**Crystals of four elements: elastic constant C12 and Poisson's ratio**

For 10 crystals of four elements, the elastic constant C12 and Poisson's ratio given here were computed at the PET-OMat-S level using UPET. The mean atomic mass requires no calculation beyond the chemical formula of each crystal.

| crystal | structure | mean atomic mass (u) | C12 (GPa) | Poisson's ratio |
|---|---|---|---|---|
| Mg4TeSeS2 | P3m1 | 46 | 36.5 | 0.345 |
| Ca2NbAlS6 | R3 | 39 | 40.5 | 0.283 |
| GaInSbN | R3m | 80 | 50.1 | 0.342 |
| AlFeAu2O4 | R-3m | 68 | 66.0 | 0.271 |
| AlFe2Co4Ge | P4/nmm | 56 | 80.2 | 0.310 |
| V4MoAs4C | P3m1 | 61 | 83.7 | 0.250 |
| Ba2TiTaO6 | P4/mmm | 60 | 96.0 | 0.246 |
| BaHfAl2O6 | R3 | 47 | 101.7 | 0.251 |
| ZrTi2CN2 | P3m1 | 38 | 141.8 | 0.241 |
| Zr2Ti2VN5 | R3m | 40 | 150.6 | 0.265 |

Among the crystals listed, Zr2Ti2VN5 has the highest elastic constant C12, at 150.6 GPa, while Mg4TeSeS2 has the lowest, at 36.5 GPa. In general, the elastic constant C12 falls as the Poisson's ratio rises, though not in every case. A case that does not fit is the comparison of Zr2Ti2VN5 (Poisson's ratio 0.265, elastic constant C12 150.6 GPa) with Ba2TiTaO6 (Poisson's ratio 0.246, elastic constant C12 96.0 GPa), where the higher Poisson's ratio is accompanied by a higher elastic constant C12.